The table holds calculated density of states near the Fermi level and Fermi velocity. It covers 7 crystals of two elements. The calculations used PBEsol in FLEUR MaX-R8.1. The mean atomic mass is taken directly from the formula.

```
crystal,structure,DOS within 0.2 eV of the Fermi level (states/eV per atom),mean atomic mass (u),mean Fermi velocity (×10⁵ m/s)
V3W,Fm-3m,1.4,84,4.44
TiNi,CsCl type,1.4,53,3.49
NiRu3,Pmmm,1.2,90,3.79
Co3Pd,Pmmm,1.0,71,2.99
MnRu,CsCl type,0.6,78,4.96
ZrCd2,I4/mmm,0.6,105,5.46
HgSe,I4/mmm,0.5,140,7.43
```

In most cases a higher density of states near the Fermi level goes with a lower Fermi velocity. This is a tendency, not a law. Not every pair fits. For V3W the density of states near the Fermi level is 1.4 states/eV per atom and the Fermi velocity is 4.44 ×10⁵ m/s. For Co3Pd they are 1.0 states/eV per atom and 2.99 ×10⁵ m/s. The Fermi velocity of V3W is higher, although its density of states near the Fermi level is higher.